Here are 17 films that contain niobium, each with its mean nearest-neighbour distance and surface energy. The numbers come from calculations with MACE-MPA-0, run in MACE.

| crystal | crystal structure | film | mean nearest-neighbour distance (Å) | surface energy (J/m²) |
|---|---|---|---|---|
| Nb3B2(100) | P4/mbm | 12.3 Å | 2.176 | 2.653 |
| Nb2AlC(10-10) | P6_3/mmc | 13.4 Å | 2.318 | 2.567 |
| NbW(010) | Cmme | 4.6 Å | 2.648 | 2.529 |
| Nb2CN(11-20) | R-3m | 4.7 Å | 2.142 | 2.458 |
| ZrHfNbN3(11-20) | P3m1 | 8.0 Å | 2.163 | 2.174 |
| Nb2MoCN2(11-20) | P-6m2 | 8.9 Å | 2.123 | 2.151 |
| TiNbSi4(001) | C2/m | 21.5 Å | 2.490 | 1.900 |
| NbAs2(010) | C2/m | 6.8 Å | 2.544 | 1.549 |
| TaNbCS(010) | Imm2 | 6.3 Å | 2.237 | 1.506 |
| NbGa3(100) | I4/mmm | 7.5 Å | 2.686 | 1.467 |
| TiNbGe4(110) | F222 | 4.3 Å | 2.619 | 1.364 |
| LiZrNbCu(010) | Pmm2 | 19.5 Å | 2.651 | 1.204 |
| ScNbGa2Sb2(010) | Amm2 | 3.9 Å | 2.780 | 0.914 |
| ZrNb2CN2(001) | I4/mmm | 20.0 Å | 2.213 | 0.847 |
| TiNbO4(100) | I-4m2 | 3.9 Å | 1.885 | 0.645 |
| TaNbO5(010) | P2_1/m | 5.8 Å | 1.885 | 0.585 |
| Sc2TaNbO8(010) | Cmmm | 6.9 Å | 1.991 | 0.397 |

There is no clear link between the mean nearest-neighbour distance and the surface energy in these crystals.